Elastic constant C11, formation energy, elastic constant C13 and elastic constant C33 of crystals of space group I4/mmm that contain phosphorus

Below are 9 crystals of space group I4/mmm that contain phosphorus. Their elastic constant C11, formation energy, elastic constant C13 and elastic constant C33 were calculated with PBEsol. The program was VASP.

\begin{tabular}{lrrrr}
\hline
crystal & C11 (GPa) & formation energy (eV/atom) & C13 (GPa) & C33 (GPa) \\
\hline
Zr2TaP3 & 272.6 & -1.101 & 39 & 409.31 \\
CaRh2P2 & 240.6 & -1.037 & 108 & 260.11 \\
CaNi2P2 & 249.4 & -0.942 & 85 & 237.55 \\
CaPd2P2 & 198.0 & -0.917 & 105 & 218.02 \\
LaNi2P2 & 268.1 & -1.084 & 97 & 182.75 \\
BaRh2P2 & 191.2 & -1.032 & 59 & 122.85 \\
Ca2ZnP2 & 91.4 & -0.833 & 9 & 113.90 \\
SrRh2P2 & 200.1 & -0.992 & 66 & 98.15 \\
SrFe2P2 & 240.9 & -0.918 & 66 & 91.90 \\
\hline
\end{tabular}

Crystals with a higher formation energy mostly have a lower elastic constant C11. An exception is SrFe2P2. Its formation energy of −0.918 eV/atom is higher than the −1.032 eV/atom of BaRh2P2. Its elastic constant C11 of 240.9 GPa is higher than the 191.2 GPa of BaRh2P2.

The formation energy has no steady trend in the series CaRh2P2 −1.037 eV/atom, SrRh2P2 −0.992 eV/atom, BaRh2P2 −1.032 eV/atom. Here one element is replaced by heavier members of its group. Take the 4 crystals that contain calcium. Their formation energies average −0.932 eV/atom. The remaining crystals average −1.025 eV/atom.